Data set of crystals of space group Fmm2 that contain boron with lattice parameter b, maximum atomic spin moment, lattice parameter c and degree of spin polarisation near the Fermi level

Listed below are the lattice parameter b, maximum atomic spin moment, lattice parameter c and degree of spin polarisation near the Fermi level of 6 crystals of space group Fmm2 that contain boron, as calculated with PBE in Quantum ESPRESSO.

| crystal | b (Å) | max. spin moment of an atom (μB) | c (Å) | degree of spin polarisation (%) |
|---|---|---|---|---|
| FeNi3B2 | 7.14 | 1.901 | 7.0690 | 31 |
| FePt3B2 | 7.80 | 2.597 | 7.4601 | 44 |
| CoPd3B2 | 7.60 | 1.297 | 7.5464 | 33 |
| Mn3CoB2 | 7.06 | 1.247 | 7.1638 | 50 |
| Fe3CoB2 | 7.10 | 2.007 | 7.1462 | 24 |
| CoNi3B2 | 7.05 | 0.817 | 7.0419 | 16 |

As a tendency, lattice parameter b and maximum atomic spin moment rise together. Entries with a larger lattice parameter b generally show a larger maximum atomic spin moment. Against this tendency, CoPd3B2 has a larger lattice parameter b than Fe3CoB2 (7.60 Å against 7.10 Å) but a smaller maximum atomic spin moment (1.297 μB against 2.007 μB). At the top end of the lattice parameter b range stands FePt3B2 with 7.80 Å. The bottom end is CoNi3B2 with 7.05 Å.